### Maximum atomic spin moment and volume per atom of crystals that contain germanium from calculation

Calculations with PBE+U in VASP 6.6.1 supplied the maximum atomic spin moment and volume per atom shown here for 12 crystals that contain germanium. Unlike the other columns, the mean atomic mass comes directly from the formula, not from calculation.

```
crystal      structure  max. spin moment of an atom (μB)  volume per atom (Å³)  mean atomic mass (u)
Eu12Zn6Ge         Im-3                               6.8                 33.37                 120.4
Gd3CoGe2          Pnma                               7.0                 23.20                 112.7
Ca4EuZn5Ge5       P3m1                               6.7                 22.90                  66.8
GdAu4Ge2      P4_2/mmc                               6.9                 19.93                 155.8
NiGe2Pb2O7    P2_12_12                               1.8                 15.85                  60.9
BaFe2GeO6           Cc                               4.3                 13.61                  41.8
EuSi4Ge2C8        Imm2                               6.7                 12.97                  33.7
SrFe3Ge4O12         C2                               3.8                 12.90                  36.9
VAgGeO5           C2/c                               0.0                 12.29                  38.9
MnZn7Ge4O16        P-1                               4.6                 12.10                  37.8
CaCo3Ge4O12         C2                               2.8                 12.09                  35.0
MnGeO3             R-3                               4.6                 10.95                  35.1
```

Values of volume per atom range from 10.95 Å³ for MnGeO3 up to 33.37 Å³ for Eu12Zn6Ge. Sorting by volume per atom shows a tendency: the larger the volume per atom, the higher the mean atomic mass, with some departures. For EuSi4Ge2C8 (volume per atom 12.97 Å³, mean atomic mass 33.7 u) and MnZn7Ge4O16 (volume per atom 12.10 Å³, mean atomic mass 37.8 u), the tendency fails: the larger volume per atom belongs to EuSi4Ge2C8, yet its mean atomic mass is lower. Gd3CoGe2 is another exception: its volume per atom is larger than that of GdAu4Ge2 (23.20 Å³ vs. 19.93 Å³), yet its mean atomic mass is lower (112.7 u vs. 155.8 u). Mean volume per atom: 12.83 Å³ for the 7 crystals that contain oxygen, 22.47 Å³ for the others.